## Data memo: band gap, mean nearest-neighbour distance, density and formation energy of crystals that contain sulfur

Calculations with LAK in VASP gave the band gap, mean nearest-neighbour distance, density and formation energy shown below for 8 crystals that contain sulfur.

\begin{tabular}{lrrrrr}
\hline
crystal & structure & band gap (eV) & mean nearest-neighbour distance (Å) & density (g/cm³) & formation energy (eV/atom) \\
\hline
ZrS & NiAs type & 0.000 & 2.672 & 5.590 & -1.65 \\
V2SiS2N2 & P-6m2 & 0.000 & 2.088 & 4.470 & -0.90 \\
V2SiP2S2 & P-6m2 & 0.000 & 2.346 & 3.635 & -0.33 \\
SrS & rock salt & 3.150 & 3.038 & 3.544 & -2.49 \\
LiVCu2S4 & P-42m & 1.159 & 2.262 & 2.957 & -0.98 \\
Mg4TeS3 & Cm & 2.664 & 2.498 & 2.632 & -1.46 \\
KCSN & Pbcm & 4.559 & 1.731 & 1.978 & -0.64 \\
KLiSO & P3m1 & 0.793 & 2.080 & 1.910 & -1.19 \\
\hline
\end{tabular}

- Sorting by band gap shows a tendency: a larger band gap is usually paired with a lower density.
- The tendency does not hold for SrS and KLiSO. Although SrS has the larger band gap, 3.150 eV against 0.793 eV, its density of 3.544 g/cm³ is higher than the 1.910 g/cm³ of KLiSO.
- Averaged over the 3 crystals that contain vanadium, the band gap is 0.386 eV. Over the remaining crystals it is 2.233 eV.